Point defects in crystals that contain oxygen: calculated gap between filled and empty levels and maximum atomic spin moment

This table gives the gap between filled and empty levels and maximum atomic spin moment of 9 point defects in crystals that contain oxygen, as obtained from HSE06+D3(BJ)-ATM calculations carried out in the unnamed code. The geometries entering these calculations come from a prior relaxation with PBEsol.

\begin{tabular}{lrrrr}
\hline
crystal & crystal structure & defect & gap between filled and empty levels (eV) & max. spin moment of an atom (μB) \\
\hline
La2SeO2 & P-3m1 & Eu-doped, cell of 30 atoms & 1.258 & 5.9 \\
AlGa3O6 & Cm & Ga vacancy (site 1 of 3), cell of 29 atoms & 0.721 & 0.7 \\
AlGaO3 & Cm & Ti-doped, cell of 30 atoms & 2.058 & 0.6 \\
MgZn4Cd3O8 & Cm & Zn vacancy (site 3 of 3), cell of 31 atoms & 0.159 & 0.5 \\
HfSiO4 & Cmmm & 25\% P & 0.705 & 0.4 \\
Ba2TaAlO6 & Fm-3m & Al vacancy, cell of 39 atoms & 0.000 & 0.4 \\
Ba3HfTi2O9 & Cmm2 & P-doped, cell of 30 atoms & 1.304 & 0.4 \\
MgZnO2 & P3m1 & Zn vacancy, +2\% biaxial strain in the (0001) plane, cell of 35 atoms & 0.000 & 0.3 \\
TiSi2O6 & C2 & Ga-doped, cell of 36 atoms & 0.000 & 0.2 \\
\hline
\end{tabular}

Looking down the table, one sees that the maximum atomic spin moment mostly follows the gap between filled and empty levels: crystals with a larger gap between filled and empty levels usually have a larger maximum atomic spin moment. The trend does not hold for Ti-doped AlGaO3 and Eu-doped La2SeO2. Although Ti-doped AlGaO3 has the larger gap between filled and empty levels of the two (2.058 eV against 1.258 eV), its maximum atomic spin moment is smaller than that of Eu-doped La2SeO2 (0.6 μB against 5.9 μB).